**Computed Poisson's ratio, Debye temperature and density in crystals of space group Pm-3m**

Here are the Poisson's ratio, Debye temperature and density I got for 14 crystals of space group Pm-3m. All values were calculated in GPAW with PBEsol.

```
crystal   Poisson's ratio  elastic Debye temperature (K)  density (g/cm³)
Sc3AlN4             0.190                            948              4.3
YB6                 0.304                            719              3.8
Sc3AlC              0.175                            656              3.2
Sc3GaC              0.171                            594              4.1
Hf3VC4              0.207                            592             11.4
ZnFe3C              0.291                            590              7.8
Sc3InC              0.173                            538              4.8
Sc3InB              0.216                            444              4.3
KNa3H4              0.190                            439              1.5
Ca4Se3O             0.224                            375              3.7
Ca4Se3S             0.228                            359              3.6
Ca3AsCl3            0.231                            351              2.7
Sr3PbF8             0.315                            320              5.3
Ba3PbO              0.221                            211              6.6
```

The density ranged from 1.5 g/cm³ for KNa3H4 up to 11.4 g/cm³ for Hf3VC4. In this table the density and the Poisson's ratio showed no clear relation. Down one group, the density increased at each step, as the series Sc3AlC 3.2 g/cm³, Sc3GaC 4.1 g/cm³, Sc3InC 4.8 g/cm³ showed.